For 17 crystals of space group Pmm2 that contain bismuth, we calculated the maximum zone-centre phonon frequency without LO shift and density with PET-MAD-S 1.6, using UPET 0.3.1, and gathered the results in the table.

| crystal | max. phonon at Γ, no LO shift (cm⁻¹) | density (g/cm³) |
|---|---|---|
| AlAg6Bi | 201.2 | 9.8 |
| AlGaIn2Bi2As2 | 307.1 | 6.2 |
| KYPt2Bi2 | 207.1 | 9.7 |
| AlInBiAs | 313.3 | 5.9 |
| InCu6Bi | 207.6 | 9.8 |
| GaIn5BiP5 | 338.1 | 5.3 |
| AlGaBiP | 381.1 | 5.4 |
| CuAg5Bi2 | 143.3 | 10.6 |
| GaBiAsP | 291.3 | 5.8 |
| Pb11Bi | 65.1 | 11.0 |
| AlGaBiSb | 311.5 | 5.8 |
| AlGa3Bi3P | 345.6 | 6.4 |
| Ga2In2Bi3P | 295.4 | 6.7 |
| Ag5Bi3Sb4 | 140.7 | 9.1 |
| AlGaBiN | 742.8 | 6.8 |
| Al2In2Bi3P | 371.1 | 6.2 |
| AlInBiP | 361.4 | 5.6 |

No crystal in the table exceeds the density of Pb11Bi, at 11.0 g/cm³, and none falls below that of GaIn5BiP5, at 5.3 g/cm³. Look down the table and a trend appears: crystals whose density is higher usually have a maximum zone-centre phonon frequency without LO shift that is lower.

The trend does not hold for AlGaBiN and GaBiAsP. With 6.8 g/cm³ against 5.8 g/cm³, AlGaBiN is the one whose density is higher, but its maximum zone-centre phonon frequency without LO shift is higher (742.8 cm⁻¹ against 291.3 cm⁻¹). A similar density does not guarantee a similar maximum zone-centre phonon frequency without LO shift. Ga2In2Bi3P and AlGaBiN are close in density (6.7 g/cm³ and 6.8 g/cm³) yet differ clearly in maximum zone-centre phonon frequency without LO shift (295.4 cm⁻¹ and 742.8 cm⁻¹).